For 8 films that contain lead, the table gives the surface energy, electron affinity, ionisation energy and minimum direct gap. The values come from calculations with PBE, carried out in PySCF.

| crystal | crystal structure | film | surface energy (J/m²) | electron affinity (eV) | ionisation energy (eV) | minimum direct gap (eV) |
|---|---|---|---|---|---|---|
| SnPb2S3(010) | P2_1/m | 6.3 Å | 0.42 | 3.847 | 4.44 | 0.842 |
| Pb5SeS4(100) | C2/m | 18.5 Å | 0.39 | 3.817 | 4.48 | 0.667 |
| SnPb4Se5(100) | I4/mmm | 8.8 Å | 0.26 | 3.708 | 4.60 | 0.936 |
| Pb2TeSe(11-20) | R-3m | 4.5 Å | 0.18 | 3.502 | 4.85 | 1.397 |
| SnPbTeS(11-20) | R3m | 4.4 Å | 0.15 | 3.478 | 4.76 | 1.470 |
| PbS(001) | rock salt | 18.1 Å | 0.19 | 3.391 | 4.47 | 1.081 |
| PbSe(110) | rock salt | 4.4 Å | 0.20 | 3.291 | 4.83 | 1.765 |
| Pb2SeS(11-20) | R-3m | 4.3 Å | 0.20 | 3.182 | 4.83 | 1.825 |

At 1.825 eV, the minimum direct gap of Pb2SeS(11-20) is the largest in the table. At the other end stands Pb5SeS4(100), with 0.667 eV. Crystals with a larger minimum direct gap tend to have a smaller electron affinity. One exception is SnPb2S3(010). Its minimum direct gap of 0.842 eV exceeds the 0.667 eV of Pb5SeS4(100), but its electron affinity (3.847 eV) is larger than that of Pb5SeS4(100) (3.817 eV).